Computed work function and surface energy for films that contain magnesium

Using VASP 6.6.1 at the PBEsol level, we obtained the work function and surface energy of 11 films that contain magnesium, as listed below.

```
crystal          crystal structure    film  work function (eV)  surface energy (J/m²)
MgFeF4(100)                   Cmmm  13.3 Å               5.498                  0.525
Mg2Cu(010)                    Fddd   8.9 Å               3.756                  1.087
MgCu(110)                     P4mm   4.4 Å               3.735                  1.008
Mg3Zn2O5(100)                 C2/m   8.6 Å               5.134                  2.702
MgCo3O4(100)                  C2/m   9.5 Å               4.139                  1.347
MgAlPt2(001)                  P2_1  10.0 Å               4.018                  1.323
MgZnCuO3(11-20)               P3m1   8.0 Å               4.939                  1.060
Li5Mg(11-20)                 P-6m2   7.7 Å               3.113                  0.567
BaMg2Tl(110)               Heusler   8.1 Å               3.130                  0.531
Mg3RuC4(100)                  Immm   5.1 Å               4.092                  1.384
MgZrSb2(11-20)                R-3m   8.1 Å               4.448                  0.848
```

No clear relation between surface energy and work function is apparent in this table. MgFeF4(100) and BaMg2Tl(110) have nearly the same surface energy (0.525 J/m² and 0.531 J/m²) but clearly different work functions (5.498 eV and 3.130 eV).

A mean work function of 4.737 eV is found for the 3 crystals that contain oxygen, and one of 3.974 eV for all others. Among the crystals listed, the largest work function is found for MgFeF4(100), at 5.498 eV, while Li5Mg(11-20) has the smallest, at 3.113 eV.